Substitution energy, distance to the site's neighbours and maximum gap near the Fermi level of mercury-doped crystals

For 8 mercury-doped crystals we computed the substitution energy, distance to the site's neighbours and maximum gap near the Fermi level with r2SCAN in the unnamed plane-wave code, and the results are collected in the table.

| crystal | crystal structure | defect | substitution energy (eV) | mean distance to neighbours (Å) | max. gap near the Fermi level (eV) |
|---|---|---|---|---|---|
| SrAlGaS4 | P4/nbm | Hg-doped, cell of 28 atoms | 4.76 | 2.501 | 2.620 |
| Mg3Zn3SeS5 | P3m1 | Hg-doped, cell of 36 atoms | 1.49 | 2.603 | 1.975 |
| AlAgS2 | P3m1 | Hg-doped, cell of 36 atoms | 4.08 | 2.658 | 1.773 |
| Ga3InSe4 | – | Hg-doped, sheet, cell of 32 atoms | 1.69 | 2.637 | 1.519 |
| ZnCdSi2As4 | I-4 | Hg-doped, cell of 64 atoms | 0.90 | 2.631 | 1.183 |
| Cu2AgPS4 | I-42m | Hg-doped, cell of 32 atoms | 2.12 | 2.660 | 1.134 |
| ScTlS2 | P6_3/mmc | Hg-doped, +1% biaxial strain in the (0001) plane, cell of 32 atoms | 6.50 | 2.702 | 1.039 |
| CdSe | zinc blende | Hg-doped, cell of 32 atoms | 1.04 | 2.678 | 0.915 |

Crystals with a larger maximum gap near the Fermi level tend to have a smaller distance to the site's neighbours, though this is not a strict rule. An example that breaks the trend is Hg-doped AlAgS2, which has a larger maximum gap near the Fermi level than Hg-doped ZnCdSi2As4 (1.773 eV and 1.183 eV) but a distance to the site's neighbours that is larger (2.658 Å and 2.631 Å). In the distance to the site's neighbours column the two ends are Hg-doped ScTlS2 and Hg-doped SrAlGaS4: Hg-doped ScTlS2 has the largest distance to the site's neighbours with 2.702 Å, and Hg-doped SrAlGaS4 the smallest distance to the site's neighbours with 2.501 Å. All defects here carry no charge. Their energies are given for atoms exchanged with the pure elements.